Computed formation energy, density and mean nearest-neighbour distance, crystals of space group P-3m1

For 10 crystals of space group P-3m1, the formation energy, density and mean nearest-neighbour distance below were calculated with PBE in GPAW. The formula alone fixes the mean atomic mass, so it is not a result of the calculations.

| crystal | formation energy (eV/atom) | density (g/cm³) | mean nearest-neighbour distance (Å) | mean atomic mass (u) |
|---|---|---|---|---|
| FePt5 | -0.079 | 18.829 | 2.7068 | 171.87 |
| CuAu2 | -0.007 | 15.399 | 2.6962 | 152.50 |
| PtSb2 | -0.317 | 9.916 | 2.7037 | 146.20 |
| TaNb2P3 | -0.585 | 7.814 | 2.5323 | 76.61 |
| GeSn2S3 | -0.338 | 4.849 | 2.8301 | 67.70 |
| Ga3Ni2 | -0.417 | 7.641 | 2.4567 | 65.31 |
| Nb4AlGaC2 | -0.604 | 7.015 | 2.3512 | 61.54 |
| Lu2Mg9Sc | -0.022 | 3.551 | 3.2092 | 51.14 |
| MoTe2O9 | -1.079 | 5.009 | 1.8959 | 41.26 |
| Ti8Al2C3N3 | -1.139 | 4.544 | 2.1954 | 32.18 |

The largest mean nearest-neighbour distance belongs to Lu2Mg9Sc, at 3.2092 Å, and the smallest mean nearest-neighbour distance to MoTe2O9, at 1.8959 Å. Crystals with a higher formation energy mostly have a larger mean nearest-neighbour distance. CuAu2 and GeSn2S3 go against it. Although the formation energy of CuAu2 (-0.007 eV/atom) is higher than that of GeSn2S3 (-0.338 eV/atom), its mean nearest-neighbour distance (2.6962 Å) is smaller than the 2.8301 Å of GeSn2S3.